Maximum atomic spin moment and density of states near the Fermi level calculated for films that contain cobalt

This table records the calculated maximum atomic spin moment and density of states near the Fermi level for 6 films that contain cobalt. All calculations were done with HISS in the unnamed plane-wave code. The calculations started from crystal structures that had been relaxed with PBEsol.

```json
[
  {"crystal": "Mn2GaCo(110)", "crystal structure": "F-43m", "film": "8.0 Å", "max. spin moment of an atom (μB)": 4.096, "DOS within 0.2 eV of the Fermi level (states/eV per atom)": 0.17},
  {"crystal": "Fe2Co3(0001)", "crystal structure": "–", "film": "10 Å, Fe at the surface", "max. spin moment of an atom (μB)": 3.135, "DOS within 0.2 eV of the Fermi level (states/eV per atom)": 0.28},
  {"crystal": "Co3Ir2(0001)", "crystal structure": "–", "film": "10 Å, Ir at the surface", "max. spin moment of an atom (μB)": 2.089, "DOS within 0.2 eV of the Fermi level (states/eV per atom)": 0.25},
  {"crystal": "Co3Rh2(0001)", "crystal structure": "–", "film": "10 Å, Rh at the surface", "max. spin moment of an atom (μB)": 2.061, "DOS within 0.2 eV of the Fermi level (states/eV per atom)": 0.28},
  {"crystal": "Al3Co3Cu3Ir(11-20)", "crystal structure": "–", "film": "8 Å, Co at the surface", "max. spin moment of an atom (μB)": 2.052, "DOS within 0.2 eV of the Fermi level (states/eV per atom)": 0.26},
  {"crystal": "Al4Co3Ni2Ru3(100)", "crystal structure": "P2/m", "film": "12.1 Å", "max. spin moment of an atom (μB)": 1.803, "DOS within 0.2 eV of the Fermi level (states/eV per atom)": 0.21}
]
```

No clear connection between the density of states near the Fermi level and the maximum atomic spin moment was found in this set.